Calculated formation energy and volume per atom of crystals of two elements

Here 13 crystals of two elements are set out with their formation energy and volume per atom. None of these figures is measured: each was computed with MACE-MPA-0 in MACE.

```
crystal,structure,formation energy (eV/atom),volume per atom (Å³)
CuIr2,I4/mmm,0.1040,13.8
ReW2,Fmmm,0.0871,15.7
NiCu2,C2/m,0.0195,11.6
SiGe,Pnma,0.0063,21.9
SiGe7,P-43m,0.0039,22.9
Co3Ni,P2/m,0.0004,10.9
W5Mo2,Fmmm,-0.0025,15.9
Fe7Co,P2/m,-0.0092,11.8
Fe3Ge,Cu3Au type,-0.0801,12.2
LiH,rock salt,-0.4748,8.0
SrHg,CsCl type,-0.5341,32.8
Zr3S,R-3c,-0.7436,21.6
Zr4C3,R-3m,-0.7957,15.0
```

In this table there is no clear relation between the volume per atom and the formation energy. Although SiGe and Zr3S share practically the same volume per atom (21.9 Å³, 21.6 Å³), their formation energies of 0.0063 eV/atom and -0.7436 eV/atom are clearly apart. The volume per atom is largest for SrHg (32.8 Å³) and smallest for LiH (8.0 Å³).